The table below lists the static permittivity, Young's modulus and electronic permittivity of 8 crystals of three elements, all calculated with r2SCAN in the unnamed code.

```
crystal,static relative permittivity,Young's modulus (GPa),electronic relative permittivity
RbCdF3 (cubic perovskite),11.89,70,2.30
NaTaO3 (R3c),90.56,204,4.61
VCoSi (half-Heusler),39.39,299,24.49
MgSnO3 (R-3),9.95,216,3.57
HfGeO4 (Cmmm),20.04,315,4.32
BeTeO4 (I-4),5.17,45,2.86
GaPO4 (I-4),4.45,48,2.36
MgZn2O3 (P3m1),7.70,120,3.75
```

The electronic permittivity and the Young's modulus are broadly linked, in that crystals with a higher electronic permittivity mostly show a higher Young's modulus. One exception is BeTeO4. Its electronic permittivity of 2.86 is higher than the 2.30 of RbCdF3, but its Young's modulus, at 45 GPa, is lower than that of RbCdF3, at 70 GPa. The Young's modulus ranges from 45 GPa for BeTeO4 up to 315 GPa for HfGeO4.